# Table of band gap, density and mean nearest-neighbour distance for crystals of space group P2/c that contain oxygen

This table holds 8 crystals of space group P2/c that contain oxygen. Each row gives the band gap, density and mean nearest-neighbour distance, calculated with rev-vdW-DF2 in VASP.

```
crystal  band gap (eV)  density (g/cm³)  mean nearest-neighbour distance (Å)
Mg2SO4            0.98              2.2                                1.659
VClO              0.00              3.7                                2.074
CrClO             1.31              3.7                                2.083
Zn2SO4            2.42              3.8                                1.665
Cu2SO4            0.85              4.1                                1.629
Cd2SO4            1.58              4.6                                1.730
Hg2SO4            1.84              6.9                                1.701
Hg2TeO4           0.29              7.3                                1.984
```

The density neither rises nor falls in any clear way with the band gap here.